# Crystals that contain titanium: transverse speed of sound, mean nearest-neighbour distance, maximum zone-centre phonon frequency without LO shift and bulk modulus

The following table collects transverse speed of sound, mean nearest-neighbour distance, maximum zone-centre phonon frequency without LO shift and bulk modulus for 10 crystals that contain titanium. These are calculated values, obtained with PET-OMat-S using UPET.

```
crystal      structure  transverse speed of sound (km/s)  mean nearest-neighbour distance (Å)  max. phonon at Γ, no LO shift (cm⁻¹)  bulk modulus (GPa)
Ti2TaAl12Mo     P4/mmm                               4.2                               2.7090                                 359.8              115.34
TiAlCoPt          P4mm                               2.2                               2.6072                                 347.9              148.43
TiSn3Se2S6          C2                               2.3                               2.5398                                 324.5               36.99
TiWSi2          Pmc2_1                               3.3                               2.4887                                 436.2              187.66
TiMo2SnS8         C2/m                               2.5                               2.4354                                 359.2               38.98
ZrTiN2          P4/mmm                               4.6                               2.2214                                 536.9              254.77
TiTaNb2C4         P2/m                               4.4                               2.2164                                 690.9              284.40
HfTi3NbN5         I4mm                               4.2                               2.1351                                 601.8              270.49
TiZnIn2N4        P-6m2                               2.8                               2.0709                                 544.8              134.42
Ti2TaIrO8         Pmmm                               3.6                               1.9830                                 754.0              229.22
```

Among the crystals in the table, Ti2TaAl12Mo has the largest mean nearest-neighbour distance (2.7090 Å), and Ti2TaIrO8 has the smallest mean nearest-neighbour distance (1.9830 Å). There is a tendency in the table for the mean nearest-neighbour distance to be smaller where the maximum zone-centre phonon frequency without LO shift is higher. Ti2TaAl12Mo and TiSn3Se2S6 are one example that goes against this tendency. Ti2TaAl12Mo has the higher maximum zone-centre phonon frequency without LO shift (359.8 cm⁻¹ against 324.5 cm⁻¹), but its mean nearest-neighbour distance is larger: 2.7090 Å against 2.5398 Å.